Here are 6 crystals of two elements. For each one the table gives the maximum atomic spin moment and band gap. These are calculated values, from PBEsol+U runs in VASP. Before these calculations, each crystal structure had been relaxed with r2SCAN.

```
crystal,structure,max. spin moment of an atom (μB),band gap (eV)
VO2,P4_2/mnm,1.188,0.0
MnO2,P4_2nm,2.982,0.6
V2O3,R-3c,1.928,0.0
CrF2,P2_1/c,3.861,2.5
Fe2O3,R-3c,4.332,1.0
VO2,rutile,1.169,0.0
```

Compare the maximum atomic spin moment with the band gap. In most cases the crystal whose maximum atomic spin moment is larger also has the larger band gap. Compare Fe2O3 and CrF2. Fe2O3 has the larger maximum atomic spin moment, 4.332 μB against 3.861 μB. But its band gap, 1.0 eV, is smaller than the 2.5 eV of CrF2.

The largest maximum atomic spin moment belongs to Fe2O3, with 4.332 μB. The smallest maximum atomic spin moment belongs to VO2 (rutile), with 1.169 μB. For the 3 crystals that contain vanadium, the maximum atomic spin moment averages 1.428 μB. For all the others it averages 3.725 μB.